Crystals that contain antimony: Grüneisen parameter and formation energy

Calculations with PET-OMAD-S, performed in UPET 0.3.1, yield the Grüneisen parameter and formation energy of the 6 crystals that contain antimony listed below.

| crystal | structure | Grüneisen parameter at 300 K | formation energy (eV/atom) |
|---|---|---|---|
| In2SbAs | P3m1 | 0.46 | -0.1114 |
| TaNb3Ru4Sb4 | P-43m | 1.57 | -0.3942 |
| YPtSb | half-Heusler | 1.70 | -1.2344 |
| Al3SbP2 | P3m1 | 0.44 | -0.3562 |
| In3SbAsP | Cm | 0.55 | -0.1411 |
| Ba2SbCl | R-3m | 1.63 | -1.6115 |

A higher formation energy goes, as a rule, with a smaller Grüneisen parameter. Of In2SbAs and Al3SbP2, it is In2SbAs that has the higher formation energy (-0.1114 eV/atom, against -0.3562 eV/atom for Al3SbP2). Its Grüneisen parameter, however, is larger: 0.46 against 0.44.